### Films with (100) faces that contain oxygen compared by ionisation energy, mean nearest-neighbour distance and minimum direct gap

The following table gives calculated ionisation energy, mean nearest-neighbour distance and minimum direct gap for 14 films with (100) faces that contain oxygen. The calculations used LDA and were carried out in CP2K.

\begin{tabular}{lrrrrr}
\hline
crystal & crystal structure & film & ionisation energy (eV) & mean nearest-neighbour distance (Å) & minimum direct gap (eV) \\
\hline
Bi2SO2(100) & I4/mmm & 7.6 Å & 5.2 & 2.2868 & 1.58 \\
HgSO4(100) & Pmn2\_1 & 13.1 Å & 7.8 & 1.6105 & 1.92 \\
VAlO4(100) & I-4m2 & 3.7 Å & 8.0 & 1.7364 & 3.01 \\
BiPO4(100) & Cmcm & 10.5 Å & 7.7 & 1.6769 & 3.10 \\
TiO2(100) & Pbcn & 4.5 Å & 8.2 & 1.7766 & 3.11 \\
KLaTi2O6(100) & I-42m & 5.5 Å & 5.4 & 1.9538 & 3.15 \\
MgZnGe3O8(100) & – & 10 Å, Zn at the surface & 7.2 & 1.8742 & 3.23 \\
ZrO2(100) & P4\_2/nmc & 10.8 Å & 6.1 & 2.0170 & 3.37 \\
MgGe3SnO8(100) & – & 10 Å, Sn at the surface & 6.4 & 1.8887 & 3.43 \\
LaAlO3(100) & I4/mcm & 8.1 Å & 6.5 & 1.9449 & 3.66 \\
Si3Se2O4(100) & – & 8 Å, Se at the surface & 5.9 & 1.7429 & 3.87 \\
Si3S2O4(100) & – & 8 Å, S at the surface & 6.7 & 1.7151 & 4.79 \\
SiO2(100) & rutile & 10.6 Å & 9.1 & 1.7293 & 4.88 \\
CaSO4(100) & Cmcm & 3.5 Å & 7.4 & 1.6243 & 5.08 \\
\hline
\end{tabular}

The mean nearest-neighbour distance spans a range from 1.6105 Å for HgSO4(100) up to 2.2868 Å for Bi2SO2(100). The table shows an inverse tendency between mean nearest-neighbour distance and ionisation energy. A larger mean nearest-neighbour distance mostly comes with a lower ionisation energy. A counterexample: TiO2(100) (mean nearest-neighbour distance 1.7766 Å, ionisation energy 8.2 eV) and Si3S2O4(100) (mean nearest-neighbour distance 1.7151 Å, ionisation energy 6.7 eV). The mean nearest-neighbour distance of TiO2(100) is larger, yet its ionisation energy is higher.